Point defects in crystals that contain tungsten and their calculated distance to the site's neighbours, maximum gap near the Fermi level, change in volume per atom and substitution energy

For 15 point defects in crystals that contain tungsten, the distance to the site's neighbours, maximum gap near the Fermi level, change in volume per atom and substitution energy were calculated with r2SCAN+rVV10, using the unnamed plane-wave code, and are collected in the table that follows.

```
crystal       crystal structure                      defect  mean distance to neighbours (Å)  max. gap near the Fermi level (eV)  change in volume (%)  substitution energy (eV)
WO3                      P4/nmm   Y-doped, cell of 32 atoms                            2.154                               1.461                  5.27                       3.7
WS2                         R3m  Mo-doped, cell of 48 atoms                            2.409                               1.145                 -0.01                      -0.2
WMoTeSe3                     Cm  Sb-doped, cell of 24 atoms                            2.750                               0.923                  0.84                       2.1
W2TeSe3                    Imm2  Ta-doped, cell of 24 atoms                            2.570                               0.903                  0.28                      -1.0
WMoTe4                    P-6m2  Bi-doped, cell of 24 atoms                            2.861                               0.674                  0.23                       1.7
WMo3Te7Se                  P3m1  Cr-doped, cell of 48 atoms                            2.641                               0.642                 -0.28                       1.0
WMoTe2Se2                  P3m1   S-doped, cell of 36 atoms                            2.421                               0.536                 -0.48                      -0.4
W2Mo2Te5Se2S                 Cm   P-doped, cell of 24 atoms                            2.403                               0.437                 -1.52                       0.3
WMoSeS3                    P3m1  Re-doped, cell of 24 atoms                            2.387                               0.436                  0.04                       1.9
WMoS4                     P-6m2  As-doped, cell of 24 atoms                            2.526                               0.426                 -0.19                       2.2
WTe2                   P6_3/mmc  Sn-doped, cell of 24 atoms                            2.893                               0.389                 -0.54                       2.4
WMo2Te4Se2                P-6m2  As-doped, cell of 36 atoms                            2.536                               0.373                 -0.83                       0.7
WMoSe2S2                  P-6m2  Sc-doped, cell of 24 atoms                            2.510                               0.337                  2.20                      -0.4
W2SeS3                    P-3m1  Br-doped, cell of 36 atoms                            2.655                               0.336                  0.06                       1.4
WSe2                   P6_3/mmc  Ir-doped, cell of 24 atoms                            2.567                               0.215                  0.51                       3.0
```

No clear tendency links the change in volume per atom with the substitution energy in this set of crystals.

The defect energies are for neutral defects, with atoms exchanged with the pure elements.